Data for crystals that contain magnesium: minimum direct gap, mean nearest-neighbour distance and density

This table holds calculated minimum direct gap, mean nearest-neighbour distance and density for 11 crystals that contain magnesium. I ran the calculations in VASP 6.6.1 at the r2SCAN+D3(BJ) level. The column with the mean atomic mass is taken from the formula, not from the calculations.

```
crystal    structure  minimum direct gap (eV)  mean nearest-neighbour distance (Å)  mean atomic mass (u)  density (g/cm³)
Mg3Sb2         P-3m1                     1.75                                 2.86                  63.3             4.11
Mg4I5Br3          Cm                     4.33                                 2.78                  81.0             4.24
MgZnO2          P3m1                     2.34                                 1.96                  30.4             4.32
MgGeO3          P4mm                     3.33                                 1.85                  29.0             4.35
MgCdTe2        P-4m2                     2.06                                 2.79                  98.0             4.80
MgZnI4          P2/m                     2.81                                 2.86                  99.5             4.99
MgSnO2        P4/nmm                     1.99                                 2.04                  43.8             5.07
CaMg2Bi2       P-3m1                     1.16                                 2.98                 101.3             5.68
SrMg2Bi2       P-3m1                     1.14                                 3.03                 110.8             5.83
BaMg2Bi2       P-3m1                     1.11                                 3.07                 120.8             5.95
MgCd2SnO4       Amm2                     0.85                                 2.05                  54.0             6.05
```

In this table the largest mean nearest-neighbour distance belongs to BaMg2Bi2, with 3.07 Å, and the smallest mean nearest-neighbour distance to MgGeO3, with 1.85 Å. I find that a higher mean atomic mass usually goes with a larger mean nearest-neighbour distance here. I note MgCdTe2 and Mg3Sb2 as one departure from the rule. The mean atomic mass of MgCdTe2 (98.0 u) is higher than that of Mg3Sb2 (63.3 u), and still its mean nearest-neighbour distance, 2.79 Å, is smaller than 2.86 Å. In the series CaMg2Bi2 2.98 Å, SrMg2Bi2 3.03 Å, BaMg2Bi2 3.07 Å, only one element changes, and the mean nearest-neighbour distance increases at every step.